## Calculated change in volume per atom, density of states near the Fermi level and distance to the site's neighbours for point defects in crystals that contain arsenic

The table lists 10 point defects in crystals that contain arsenic with their change in volume per atom, density of states near the Fermi level and distance to the site's neighbours. Every value comes from my r2SCAN calculations in VASP.

\begin{tabular}{lrrrrr}
\hline
crystal & crystal structure & defect & change in volume (\%) & DOS within 0.4 eV of the Fermi level (states/eV per atom) & mean distance to neighbours (Å) \\
\hline
Rb3As & P6\_3/mmc & S-doped, cell of 24 atoms & -0.324 & 0.138 & 3.784 \\
YAs & rock salt & Sb-doped, cell of 32 atoms & 1.316 & 0.080 & 3.004 \\
Nb3AsP2 & Imm2 & 16.7\% Pb & 1.557 & 0.286 & 2.746 \\
Nb2AsP & Cm & 8.33\% Hf & 0.978 & 0.369 & 2.632 \\
Ti2GaAs3 & P-6m2 & P-doped, cell of 24 atoms & -5.725 & 0.580 & 2.562 \\
In3AsPN & P3m1 & 25\% O & 2.927 & 0.094 & 2.540 \\
SrCu2As2 & I4/mmm & Li-doped, cell of 25 atoms & 0.406 & 0.318 & 2.533 \\
Al3B5As8 & Cm & 20\% Si & 5.131 & 0.142 & 2.317 \\
Nb2AsC & P6\_3/mmc & 12.5\% B & 0.425 & 0.320 & 2.271 \\
B4AsN3 & P3m1 & 8.33\% C & 1.059 & 0.032 & 1.617 \\
\hline
\end{tabular}

In this table, change in volume per atom does not follow distance to the site's neighbours in any consistent direction. Although P-doped Ti2GaAs3 and Li-doped SrCu2As2 are about level in distance to the site's neighbours, at 2.562 Å and 2.533 Å, they are well apart in change in volume per atom, at −5.725 % and 0.406 %.